### A table of maximum zone-centre phonon frequency without LO shift and density of states near the Fermi level for crystals that contain titanium

This table summarizes maximum zone-centre phonon frequency without LO shift and density of states near the Fermi level of 7 crystals that contain titanium, as computed at the r2SCAN level with the unnamed code. The mean atomic mass is not a calculated result but follows from the formula.

| crystal | structure | max. phonon at Γ, no LO shift (cm⁻¹) | DOS within 0.2 eV of the Fermi level (states/eV per atom) | mean atomic mass (u) |
|---|---|---|---|---|
| TiTaGe2 | Pmmm | 221.15 | 0.695 | 93.52 |
| TiNbMo | I4mm | 238.06 | 1.329 | 78.91 |
| TiSi2 | fluorite | 313.90 | 0.699 | 34.68 |
| TiAl2W | P4/mmm | 319.85 | 0.638 | 71.42 |
| TiBiO3 | R-3c | 629.94 | 0.374 | 60.97 |
| Ti3InC | Pm-3m | 641.79 | 0.631 | 54.09 |
| TiRuWC | P6_3mc | 675.58 | 0.621 | 86.20 |

Among all entries, TiRuWC has the highest maximum zone-centre phonon frequency without LO shift at 675.58 cm⁻¹, while TiTaGe2 has the lowest at 221.15 cm⁻¹. In general, density of states near the Fermi level falls as maximum zone-centre phonon frequency without LO shift rises in this set. An exception is TiNbMo, whose maximum zone-centre phonon frequency without LO shift of 238.06 cm⁻¹ exceeds that of TiTaGe2 (221.15 cm⁻¹), yet whose density of states near the Fermi level (1.329 states/eV per atom) is higher than that of TiTaGe2 (0.695 states/eV per atom).